Volume per atom, formation energy and density of crystals that contain germanium

The table below lists volume per atom, formation energy and density for 9 crystals that contain germanium. All values were calculated with PBE+D3(BJ) in GPAW.

```
crystal            volume per atom (Å³)  formation energy (eV/atom)  density (g/cm³)
GeSnSb4Te8 (Cm)                    30.8                       -0.14            6.540
GeS2 (Ibam)                        25.1                       -0.39            3.013
GeSn2Se6 (C2/m)                    24.5                       -0.29            5.900
GeSn2Se6 (P-31m)                   24.5                       -0.29            5.903
GeSnSe3S (Pm)                      23.0                       -0.29            5.530
GePb6C5 (P31m)                     20.3                        1.29            9.374
GeS2 (Pa-3)                        17.7                       -0.13            4.283
GeC (zinc blende)                  12.1                        0.35            5.828
Si6GeC5 (P31m)                     11.8                       -0.02            3.544
```

The highest formation energy belongs to GePb6C5, with 1.29 eV/atom. The lowest belongs to GeS2 (Ibam), with -0.39 eV/atom. Crystals with a larger volume per atom mostly have a lower formation energy. It is a tendency, not a strict rule. Compare GeSnSb4Te8 with GeSn2Se6 (C2/m). GeSnSb4Te8 has the larger volume per atom of the two, 30.8 Å³ against 24.5 Å³. Its formation energy is still higher, -0.14 eV/atom against -0.29 eV/atom. Another exception is GePb6C5 compared with Si6GeC5. GePb6C5 has the larger volume per atom, at 20.3 Å³ against 11.8 Å³. Its formation energy is nonetheless higher, at 1.29 eV/atom against -0.02 eV/atom for Si6GeC5. Averaged over the 3 crystals that contain carbon, the formation energy is 0.54 eV/atom. For the rest it is -0.26 eV/atom.